## Crystals that contain potassium: band gaps

For 16 crystals that contain potassium, the band gaps were calculated with LDA using FLEUR MaX-R8.1, and the results are collected in the table below. The geometries come from an earlier relaxation with PBEsol. Note the mean atomic mass column: it comes straight from the formula rather than from the calculations.

| crystal | mean atomic mass (u) | band gap (eV) |
|---|---|---|
| KNaAl2Ge2 (P4mm) | 43.6 | 0.000 |
| KLaHfNbO6 (F-43m) | 54.5 | 0.000 |
| KF (rock salt) | 29.0 | 5.901 |
| KAu3Se2 (P-3m1) | 131.3 | 0.790 |
| KH (rock salt) | 20.1 | 3.060 |
| K3BaSe2I (P4/mmm) | 77.1 | 0.826 |
| K2TaSbO6 (Fm-3m) | 47.7 | 2.540 |
| K2SnSe3 (P-1) | 72.3 | 1.478 |
| K3AgBr4 (Pm-3m) | 68.1 | 1.183 |
| KNbO3 (P4mm) | 36.0 | 1.530 |
| KLiS (P4/nmm) | 26.0 | 2.974 |
| KNa3H4 (Pm-3m) | 14.0 | 2.601 |
| K3BaSe2Cl (P4/mmm) | 64.0 | 0.852 |
| KRh2P2 (I4/mmm) | 61.4 | 0.000 |
| RbKMg2F6 (P4/mmm) | 28.7 | 6.988 |
| KTiCuN2 (P-4m2) | 35.7 | 1.020 |

On the whole, the mean atomic mass is lower where the band gap is larger. K2SnSe3 and KNaAl2Ge2 go against this tendency. The band gap is larger for K2SnSe3 (1.478 eV) than for KNaAl2Ge2 (0.000 eV), whereas the mean atomic mass of K2SnSe3, 72.3 u, is higher than that of KNaAl2Ge2, 43.6 u.

As is usual for LDA, the calculated band gaps are likely to be smaller than measured ones.